Crystals that contain oxygen: calculated effective electron mass, formation energy and band gap

For 7 crystals that contain oxygen we calculated the effective electron mass, formation energy and band gap with PBE, using Quantum ESPRESSO, and the results are collected in the table below.

```
crystal         electron mass (mₑ)  formation energy (eV/atom)  band gap (eV)
Nb2WO8 (Cmmm)                  0.4                       -2.43           1.15
GeO2 (Pbcn)                    0.2                       -1.55           1.52
KLi7O4 (P-43m)                 0.6                       -1.53           3.89
ZrHfO4 (P-4m2)                 0.9                       -3.43           4.28
In2O3 (C2/m)                   0.1                       -1.50           0.77
La4S5O (Cm)                    1.0                       -2.37           2.13
MgZn6O7 (Imm2)                 0.2                       -1.58           0.91
```

- Across the table, the effective electron mass ranges from 0.1 mₑ for In2O3 to 1.0 mₑ for La4S5O.
- There is a general tendency for the effective electron mass to be larger where the band gap is larger.
- GeO2 and Nb2WO8 run against this tendency. Although the band gap of GeO2 is larger, 1.52 eV as against 1.15 eV, its effective electron mass (0.2 mₑ) is smaller than that of Nb2WO8 (0.4 mₑ).